**Computed Young's modulus and transverse speed of sound of crystals of space group C222**

All values in the table below are results of calculations with MACE-MPA-0 in MACE 0.3.16. They give the Young's modulus and transverse speed of sound of 15 crystals of space group C222.

```
crystal	Young's modulus (GPa)	transverse speed of sound (km/s)
Sc2TaNbO8	132.8	3.1
AuPdSn8	27.8	1.1
Ti2NbSi6	313.9	5.3
Ti2WGe6	244.7	3.4
Zr3TiO8	107.5	3.0
Hf2NbVO8	106.2	2.5
NiAuSn8	37.2	1.3
V2Zn5Al	95.3	2.3
Sn9Pb3O16	40.4	1.5
Zr2TiSnO8	105.5	2.8
Ti3SnO8	141.1	3.4
Al2B4P5N	154.2	4.6
AlGa2In3As4P2	72.3	2.4
Hf2CoNi3Si4	211.0	3.1
WMo2Si6	449.6	4.9
```

With respect to the Young's modulus, the extremes are WMo2Si6 at 449.6 GPa and AuPdSn8 at 27.8 GPa. A higher Young's modulus goes, as a rule, with a higher transverse speed of sound. Of Hf2CoNi3Si4 and Ti3SnO8, it is Hf2CoNi3Si4 that has the higher Young's modulus (211.0 GPa, against 141.1 GPa for Ti3SnO8). Its transverse speed of sound, however, is lower: 3.1 km/s against 3.4 km/s.

Calculations of this kind do not establish whether all of these crystals can be made. Some of them exist only on paper.